### Table of crystals of space group P4/mmm with elastic constant C12, volume per atom, density and elastic constant C44

The table below lists the elastic constant C12, volume per atom, density and elastic constant C44 of 9 crystals of space group P4/mmm, all calculated with MACE-MPA-0 in MACE 0.3.16.

```json
[
  {"crystal": "Al2GaCo3", "C12 (GPa)": 137.21, "volume per atom (Å³)": 11.70, "density (g/cm³)": 7.107, "C44 (GPa)": 128.9},
  {"crystal": "Ti5Ru3", "C12 (GPa)": 94.51, "volume per atom (Å³)": 14.97, "density (g/cm³)": 7.523, "C44 (GPa)": 64.8},
  {"crystal": "V2CoAu", "C12 (GPa)": 210.07, "volume per atom (Å³)": 14.00, "density (g/cm³)": 10.606, "C44 (GPa)": 59.9},
  {"crystal": "BaHf2SnO6", "C12 (GPa)": 99.69, "volume per atom (Å³)": 14.57, "density (g/cm³)": 8.081, "C44 (GPa)": 57.0},
  {"crystal": "RbScHf2O6", "C12 (GPa)": 62.01, "volume per atom (Å³)": 15.20, "density (g/cm³)": 6.373, "C44 (GPa)": 43.3},
  {"crystal": "Ba2LaVCu2O8", "C12 (GPa)": 106.15, "volume per atom (Å³)": 13.45, "density (g/cm³)": 6.348, "C44 (GPa)": 43.0},
  {"crystal": "Ba2CaTa3O9", "C12 (GPa)": 99.67, "volume per atom (Å³)": 13.73, "density (g/cm³)": 8.076, "C44 (GPa)": 39.8},
  {"crystal": "ZnCuTe2", "C12 (GPa)": 48.29, "volume per atom (Å³)": 22.20, "density (g/cm³)": 7.184, "C44 (GPa)": 16.8},
  {"crystal": "Cs2YAuI6", "C12 (GPa)": 10.31, "volume per atom (Å³)": 47.45, "density (g/cm³)": 4.596, "C44 (GPa)": 4.0}
]
```

Elastic constant C12 and elastic constant C44 broadly move in the same direction in this set: a higher elastic constant C12 tends to come with a higher elastic constant C44. For Ba2LaVCu2O8 and Ti5Ru3, the elastic constant C12 is 106.15 GPa and 94.51 GPa, and the elastic constant C44 is 43.0 GPa and 64.8 GPa. Here the crystal with the higher elastic constant C12 has the lower elastic constant C44, against the tendency. The highest elastic constant C44 in the table belongs to Al2GaCo3 (128.9 GPa). The lowest belongs to Cs2YAuI6 (4.0 GPa).